### Table of ionisation energy and mean nearest-neighbour distance for films that contain oxygen

In this experiment 13 films that contain oxygen were calculated with PBEsol in the unnamed code, and their ionisation energy and mean nearest-neighbour distance are set out below.

| crystal | crystal structure | film | ionisation energy (eV) | mean nearest-neighbour distance (Å) |
|---|---|---|---|---|
| BaSrCa2Sb2O(100) | I4mm | 9.6 Å | 2.6 | 2.72 |
| BaY2NiO5(100) | Immm | 5.6 Å | 3.2 | 2.15 |
| Sr2ZnCu2S2O2(100) | I4/mmm | 7.9 Å | 4.2 | 2.22 |
| LaBiTeO2(100) | I4mm | 6.1 Å | 4.5 | 2.44 |
| MgO(110) | – | 12 Å, Mg at the surface | 4.7 | 2.05 |
| Ba2Sn3O8(110) | C2/m | 17.1 Å | 5.0 | 2.13 |
| Ag2O(111) | Pn-3m | 8.2 Å | 5.1 | 2.04 |
| Y2ZnNiO6(11-20) | R-3 | 5.4 Å | 6.1 | 1.93 |
| NaBiO3(11-20) | R-3 | 11.2 Å | 6.9 | 2.12 |
| GeO2(10-11) | P3_121 | 3.4 Å | 7.0 | 1.85 |
| SnO2(001) | Pbcn | 7.9 Å | 7.3 | 2.02 |
| BiVO4(100) | I4_1/amd | 7.3 Å | 7.4 | 1.79 |
| SiO2(010) | Pna2_1 | 10.6 Å | 8.0 | 1.60 |

Sorting the table by mean nearest-neighbour distance shows the ionisation energy decreasing for the most part. An exception is LaBiTeO2(100): its mean nearest-neighbour distance is larger than that of BaY2NiO5(100) (2.44 Å against 2.15 Å), yet its ionisation energy is higher (4.5 eV against 3.2 eV). A further exception is NaBiO3(11-20): its mean nearest-neighbour distance of 2.12 Å is larger than the 2.04 Å of Ag2O(111), yet its ionisation energy of 6.9 eV is higher than the 5.1 eV of Ag2O(111). With nearly equal mean nearest-neighbour distance, 2.04 Å for Ag2O(111) and 2.02 Å for SnO2(001), the two crystals differ clearly in ionisation energy: 5.1 eV against 7.3 eV. The mean nearest-neighbour distance ranges from 1.60 Å for SiO2(010) to 2.72 Å for BaSrCa2Sb2O(100).